# Calculated gap between filled and empty levels and maximum atomic spin moment for point defects in crystals that contain oxygen

For 11 point defects in crystals that contain oxygen I calculated the gap between filled and empty levels and maximum atomic spin moment with LDA in SIESTA 5.4.2. The results are in the table that follows. The crystal structures were relaxed beforehand with HSE06.

| crystal | crystal structure | defect | gap between filled and empty levels (eV) | max. spin moment of an atom (μB) |
|---|---|---|---|---|
| Ga4CdO7 | C2/c | Ga vacancy (site 2 of 2), cell of 23 atoms | 0.0 | 0.810 |
| Ca2Ta2O7 | Fd-3m | P-doped, cell of 44 atoms | 0.0 | 0.508 |
| HfO2 | P4_2/nmc | Re-doped, cell of 48 atoms | 0.0 | 0.725 |
| KPH2O4 | Fdd2 | Si-doped, cell of 32 atoms | 0.1 | 0.418 |
| TaNO | C2/m | Ir-doped, cell of 36 atoms | 0.3 | 0.813 |
| SrZrO3 | Pnma | P-doped, cell of 40 atoms | 0.3 | 0.644 |
| CaSnO3 | R-3 | P-doped, cell of 40 atoms | 0.5 | 0.615 |
| MgGeO3 | R-3 | P-doped, cell of 40 atoms | 0.6 | 0.581 |
| MgAl2O4 | Cmcm | P-doped, cell of 70 atoms | 0.7 | 0.532 |
| Ta3NbO10 | P1 | Ta vacancy (site 1 of 3), cell of 27 atoms | 1.0 | 0.446 |
| SiO2 | P4_12_12 | 12.5% C | 1.4 | 1.669 |

Gap between filled and empty levels and maximum atomic spin moment do not appear to be related in any obvious way here.